Computed band gaps for crystals that contain barium

The table lists the band gaps of 8 crystals that contain barium, calculated with LDA in FLEUR MaX-R8.1. The structures used here are those obtained from an earlier relaxation with PBEsol. The mean atomic mass is not a calculated result but follows directly from the chemical formula.

\begin{tabular}{lrr}
\hline
crystal & mean atomic mass (u) & band gap (eV) \\
\hline
BaLiF3 (cubic perovskite) & 40.3 & 6.594 \\
Ba2ZrSnO6 (Fm-3m) & 58.1 & 4.079 \\
BaZnCl2F2 (R-3m) & 51.9 & 3.123 \\
BaHgO2 (R-3m) & 92.5 & 2.402 \\
BaTe3 (P-42\_1m) & 130.0 & 0.684 \\
BaAlSiH (P3m1) & 48.4 & 0.606 \\
BaLiSb (P6\_3/mmc) & 88.7 & 0.561 \\
BaSi4 (I4/mmm) & 49.9 & 0.000 \\
\hline
\end{tabular}

The largest band gap in the table belongs to BaLiF3 (6.594 eV). The smallest belongs to BaSi4 (0.000 eV). For these crystals, band gap and mean atomic mass vary largely independently of one another.